**Density of states near the Fermi level, density and volume per atom of crystals that contain nickel**

For 8 crystals that contain nickel, the table gives density of states near the Fermi level, density and volume per atom as calculated with HSE06 in the unnamed code. The column of mean atomic mass follows from the formula alone.

<table>
<tr><th>crystal</th><th>DOS within 0.2 eV of the Fermi level (states/eV per atom)</th><th>mean atomic mass (u)</th><th>density (g/cm³)</th><th>volume per atom (Å³)</th></tr>
<tr><td>ZrNi2Si2 (I4/mmm)</td><td>0.36</td><td>53</td><td>6.5</td><td>13.498</td></tr>
<tr><td>NbNi2Si2 (I4/mmm)</td><td>0.29</td><td>53</td><td>7.0</td><td>12.658</td></tr>
<tr><td>FeNi3 (Cu3Au type)</td><td>0.18</td><td>58</td><td>8.5</td><td>11.270</td></tr>
<tr><td>InNi3N (Pm-3m)</td><td>0.17</td><td>61</td><td>9.0</td><td>11.231</td></tr>
<tr><td>HfNi2Si2 (I4/mmm)</td><td>0.33</td><td>70</td><td>8.8</td><td>13.359</td></tr>
<tr><td>TaNi2Si2 (I4/mmm)</td><td>0.26</td><td>71</td><td>9.3</td><td>12.601</td></tr>
<tr><td>NiPdGe2 (P2_1/m)</td><td>0.26</td><td>78</td><td>8.8</td><td>14.624</td></tr>
<tr><td>TaNi (P4/nmm)</td><td>0.41</td><td>120</td><td>14.0</td><td>14.230</td></tr>
</table>

On the whole, the crystals with a higher density of states near the Fermi level are also those with a larger volume per atom, with some exceptions. Against the trend, the volume per atom of HfNi2Si2 (13.359 Å³) is smaller than that of NiPdGe2 (14.624 Å³), even though the density of states near the Fermi level of HfNi2Si2 is higher, 0.33 states/eV per atom against 0.26 states/eV per atom. Looking at the volume per atom alone, the range runs from 11.231 Å³ for InNi3N to 14.624 Å³ for NiPdGe2.